Calculated minimum direct gap and volume per atom for crystals that contain nitrogen

For each of 15 crystals that contain nitrogen, the following table gives the minimum direct gap and volume per atom as calculated with AM05 in SIESTA.

```
crystal,structure,minimum direct gap (eV),volume per atom (Å³)
GaIn4BN6,P3,0.3,12.965
LiZnN,half-Heusler,0.7,9.613
Ga2InN3,I-4m2,0.7,12.863
YGaIn4N6,P3,0.8,15.326
Y2In3N5,R-3m,1.2,13.408
Mg4AsNCl2,I-4m2,1.3,18.062
SrMg2N2,P4mm,1.4,16.486
ScAl2In3N6,P31m,1.4,13.635
Li2SiN2,I4/mmm,1.7,14.341
Zr3SiGe2N8,Pm,1.9,14.426
Sc2InN3,I-4m2,2.0,14.770
Li3AgH8N4,I-4,2.1,8.584
ScInN2,R-3m,2.4,11.991
AlGa2N3,Cm,2.6,11.166
MgSiN2,Pna2_1,4.5,10.806
```

Across the table, the minimum direct gap ranges from 0.3 eV for GaIn4BN6 to 4.5 eV for MgSiN2. Comparing the minimum direct gap with the volume per atom across the table reveals no systematic trend. On average, crystals that contain silicon (3 of them) show a minimum direct gap of 2.7 eV, and the others one of 1.4 eV.

From calculations of this kind alone, it is not clear that all of these crystals can be made, and some exist only on paper.